**Table of maximum shift of a host atom and outward shift of the neighbours for point defects in crystals that contain antimony**

For 8 point defects in crystals that contain antimony, maximum shift of a host atom and outward shift of the neighbours were computed at the MACE-MPA-0 level with MACE, as listed below.

```
crystal        crystal structure                                             defect  max. shift of a host atom (Å)  mean outward shift of neighbours (Å)
BiSbTe3                        –                Sb vacancy, sheet, cell of 19 atoms                            0.9                                 0.201
GaInSbN                      R3m                In-on-Ga antisite, cell of 28 atoms                            0.2                                 0.142
Cu4SbAs                     P4mm                Cu-on-As antisite, cell of 24 atoms                            0.1                                -0.027
Li3Sb                 Cu3Au type         Li vacancy (site 2 of 2), cell of 31 atoms                            0.1                                -0.031
In4SbPN2                      Cm          N vacancy (site 1 of 2), cell of 31 atoms                            1.2                                -0.037
Al8Sb3As2P3                 P3m1  As-on-Sb antisite (site 1 of 3), cell of 48 atoms                            0.2                                -0.164
In3SbP2                     P3m1   P-on-In antisite (next to 4 P), cell of 24 atoms                            0.4                                -0.282
Al4Ga2Sb3As2P                 Pm         Sb vacancy (site 3 of 3), cell of 47 atoms                            0.7                                -0.394
```

The outward shift of the neighbours and the maximum shift of a host atom do not follow each other in any clear way here.